This entry collects lattice parameter a, maximum zone-centre phonon frequency without LO shift and basal-plane lattice thermal conductivity at 300 K of 9 crystals of space group R-3c that contain oxygen. We calculated everything with PBEsol, using Quantum ESPRESSO.

\begin{tabular}{lrrr}
\hline
crystal & a (Å) & max. phonon at Γ, no LO shift (cm⁻¹) & basal-plane lattice thermal conductivity at 300 K (W/(m K)) \\
\hline
AlBO3 & 4.480 & 1250 & 41.26 \\
InBO3 & 4.843 & 1219 & 14.98 \\
MgCO3 & 4.650 & 1448 & 15.42 \\
ScBO3 & 4.757 & 1214 & 15.57 \\
CaSiO3 & 5.391 & 1072 & 5.16 \\
CaGeO3 & 5.532 & 795 & 2.16 \\
TeO3 & 4.973 & 769 & 42.76 \\
ZnCO3 & 4.659 & 1405 & 4.86 \\
GaBO3 & 4.589 & 1236 & 16.05 \\
\hline
\end{tabular}

On the whole, crystals with a larger lattice parameter a have a lower maximum zone-centre phonon frequency without LO shift, though not every pair follows this. Not every pair follows it. For MgCO3 the lattice parameter a is 4.650 Å and for AlBO3 it is 4.480 Å, but the maximum zone-centre phonon frequency without LO shift of MgCO3 (1448 cm⁻¹) is higher than that of AlBO3 (1250 cm⁻¹). ZnCO3 also goes against the trend when compared with GaBO3. It has the larger lattice parameter a, 4.659 Å to 4.589 Å, and still its maximum zone-centre phonon frequency without LO shift of 1405 cm⁻¹ is higher than the 1236 cm⁻¹ found for GaBO3. The maximum zone-centre phonon frequency without LO shift of MgCO3 is highest in the table at 1448 cm⁻¹, while that of TeO3 is lowest at 769 cm⁻¹.